**Surface energy, density of states near the Fermi level, work function and mean nearest-neighbour distance in films with (110) faces that contain titanium**

Here are 9 films with (110) faces that contain titanium, each with its surface energy, density of states near the Fermi level, work function and mean nearest-neighbour distance. None of these numbers is measured. They come from PBEsol calculations that I ran in Quantum ESPRESSO 7.5.

\begin{tabular}{lrrrrrr}
\hline
crystal & crystal structure & film & surface energy (J/m²) & DOS within 0.2 eV of the Fermi level (states/eV per atom) & work function (eV) & mean nearest-neighbour distance (Å) \\
\hline
Ti(110) & fcc & 7.2 Å & 2.089 & 1.64 & 3.376 & 2.7742 \\
ZrTiN2(110) & P4/mmm & 6.6 Å & 1.478 & 0.43 & 2.513 & 2.1328 \\
TiOs(110) & CsCl type & 13.0 Å & 3.205 & 0.60 & 4.752 & 2.6033 \\
Ti2AuPt(110) & P4/mmm & 4.0 Å & 1.992 & 1.71 & 4.173 & 2.6256 \\
TiAg(110) & P4/nmm & 8.1 Å & 1.851 & 1.15 & 4.050 & 2.7684 \\
Ti3Nb2N5(110) & I4/mmm & 4.3 Å & 1.448 & 0.61 & 3.083 & 2.0898 \\
TiNbCu2(110) & P4mm & 8.8 Å & 2.159 & 0.94 & 4.436 & 2.5486 \\
ZrTi2CN2(110) & I4mm & 4.4 Å & 1.705 & 0.46 & 2.744 & 2.0788 \\
TiNbRu2(110) & P4/mmm & 6.5 Å & 2.580 & 0.77 & 4.617 & 2.6218 \\
\hline
\end{tabular}

I see a general tendency for the work function to be larger when the surface energy is higher. It is a tendency, not a law. The tendency does not hold for Ti(110) compared with Ti2AuPt(110). Although the surface energy of Ti(110) is higher (2.089 J/m² against 1.992 J/m²), its work function, 3.376 eV, is smaller than the 4.173 eV of Ti2AuPt(110). Of all the crystals in the table, TiOs(110) has the largest work function, 4.752 eV. The smallest work function, 2.513 eV, belongs to ZrTiN2(110).